**Computed mean nearest-neighbour distance, work function, surface energy and net spin moment per atom for films with (110) faces that contain oxygen**

Using the unnamed code, the mean nearest-neighbour distance, work function, surface energy and net spin moment per atom of 7 films with (110) faces that contain oxygen were calculated with PBEsol. The results are tabulated below.

```
crystal,crystal structure,film,mean nearest-neighbour distance (Å),work function (eV),surface energy (J/m²),net moment per atom (μB)
Co2As2O7(110),C2/m,5.0 Å,1.7597,5.555,0.6,0.5
NiMoO4(110),Cmcm,9.4 Å,1.7770,4.522,2.1,0.3
VO2(110),rutile,6.4 Å,1.8002,5.254,0.4,0.3
NiAsO4(110),I4_1md,13.2 Å,1.8190,7.041,0.7,0.2
NiCuO4(110),Imma,7.9 Å,1.8225,6.708,0.9,0.1
NbVO4(110),I4_1md,7.0 Å,1.8793,5.268,1.0,0.2
EuO(110),rock salt,7.0 Å,2.3104,2.386,1.2,3.5
```

Where the net spin moment per atom is larger, the work function is usually smaller. An exception is seen for Co2As2O7(110) and NiMoO4(110): Co2As2O7(110) has the larger net spin moment per atom of the two (0.5 μB against 0.3 μB), yet its work function is larger (5.555 eV against 4.522 eV). At the top of the range in net spin moment per atom stands EuO(110) with 3.5 μB. At the bottom stands NiCuO4(110) with 0.1 μB.